Computed change in volume per atom and distance to the site's neighbours for point defects in crystals that contain titanium

This entry records the change in volume per atom and distance to the site's neighbours of 12 point defects in crystals that contain titanium. The values came from SevenNet-l3i5 calculations run in SevenNet.

| crystal | crystal structure | defect | change in volume (%) | mean distance to neighbours (Å) |
|---|---|---|---|---|
| ZrTiSeC | R3m | P-doped, cell of 28 atoms | −0.866 | 2.63 |
| TiWBi2O8 | C2 | 6.25% N | −0.647 | 1.96 |
| Zr3TiWC5 | R3m | 11.1% Hf | −0.299 | 2.31 |
| Ti4C3N | R-3m | O-doped, cell of 32 atoms | 0.023 | 2.21 |
| HfTiN2 | P4/mmm | O-doped, cell of 32 atoms | 0.284 | 2.28 |
| Ti10Ga6C | P-31m | 10% Ta | 1.109 | 2.72 |
| Ti3NbO8 | Cmmm | 12.5% N | 1.378 | 1.97 |
| Na2TiMoO6 | R3 | Zr-doped, cell of 40 atoms | 2.075 | 2.07 |
| TiSi | Pnma | 6.25% Sb | 2.203 | 2.69 |
| TiTa2C3 | C2/m | Ge-doped, −0.75% biaxial strain in the (11-20) plane, cell of 24 atoms | 2.418 | 2.44 |
| TiIrO4 | Pmmm | P-doped, cell of 24 atoms | 4.593 | 2.20 |
| TiSiC2 | P6_3mc | 25% Bi | 5.281 | 2.31 |

Across these crystals, the change in volume per atom showed no clear dependence on the distance to the site's neighbours. The change in volume per atom of O-doped Ti4C3N (0.023 %) differed clearly from that of P-doped TiIrO4 (4.593 %), even though their distance to the site's neighbours was nearly equal (2.21 Å and 2.20 Å). The distance to the site's neighbours was largest for Ti10Ga6C with 10% Ta (2.72 Å) and smallest for TiWBi2O8 with 6.25% N (1.96 Å).